Band gap, volume per atom, effective electron mass and density across crystals that contain titanium, computed values

Each of the 10 crystals that contain titanium in the table was calculated with r2SCAN+rVV10 in the unnamed code, and the columns give the band gap, volume per atom, effective electron mass and density that came out.

| crystal | structure | band gap (eV) | volume per atom (Å³) | electron mass (mₑ) | density (g/cm³) |
|---|---|---|---|---|---|
| TiGaCl6 | R3 | 0.485 | 23.69 | 2.85 | 2.894 |
| HfTi2GeS8 | Pmm2 | 0.408 | 21.32 | 0.99 | 3.916 |
| Y2TiSiO7 | Cm | 4.856 | 13.75 | 2.97 | 4.017 |
| Mg2ZrTiO6 | I4/m | 3.139 | 11.33 | 0.96 | 4.160 |
| SrTiAl2O6 | P4/mmm | 0.552 | 9.74 | 0.97 | 4.869 |
| BaTiO3 | cubic perovskite | 2.189 | 12.63 | 0.63 | 6.130 |
| BaHfTi2O7 | Imma | 3.005 | 12.21 | 0.93 | 6.471 |
| ZrTiSnPbO6 | R3m | 2.289 | 13.39 | 1.84 | 6.959 |
| Ba2TiPbO6 | Amm2 | 1.020 | 14.40 | 0.45 | 7.215 |
| Zr3TiNi4Ge4 | P-43m | 0.782 | 16.14 | 0.74 | 7.259 |

Crystals with a higher density tend to have a smaller effective electron mass, though this is not a strict rule. The tendency does not hold for ZrTiSnPbO6 and Mg2ZrTiO6. The density of ZrTiSnPbO6 is higher, 6.959 g/cm³ compared with 4.160 g/cm³, but its effective electron mass, 1.84 mₑ, is larger than that of Mg2ZrTiO6, 0.96 mₑ. Sorted from the largest effective electron mass to the smallest effective electron mass, the list starts with Y2TiSiO7 at 2.97 mₑ and ends with Ba2TiPbO6 at 0.45 mₑ. Of the crystals in the table, 3 contain barium. Their mean effective electron mass is 0.67 mₑ, while the others have a mean of 1.62 mₑ.